The following table holds the Young's modulus, effective hole mass and mean nearest-neighbour distance of 7 crystals that contain tellurium. Each value was obtained from a PBEsol calculation in Quantum ESPRESSO 7.5.

```
crystal             Young's modulus (GPa)  hole mass (mₑ)  mean nearest-neighbour distance (Å)
GaCuTe2 (I-42d)                     68.84           0.091                               2.5712
Zn3Te2S (P3m1)                      67.03           0.186                               2.4708
ZnTe (wurtzite)                     61.42           0.226                               2.6258
BaLiTeF (P4/nmm)                    56.23           0.627                               2.7113
ZnCdTe2 (P-4m2)                     47.86           0.156                               2.6848
MgZnCdTe3 (P3m1)                    40.39           0.221                               2.7166
Cs5KTe2H2 (I4/mmm)                  23.85           0.538                               3.0422
```

On the whole, the crystals with the larger mean nearest-neighbour distance are those with the lower Young's modulus. Compare GaCuTe2 with Zn3Te2S. The mean nearest-neighbour distance is 2.5712 Å for GaCuTe2 and 2.4708 Å for Zn3Te2S. The Young's modulus, however, is 68.84 GPa for GaCuTe2 and 67.03 GPa for Zn3Te2S, so it is higher for GaCuTe2.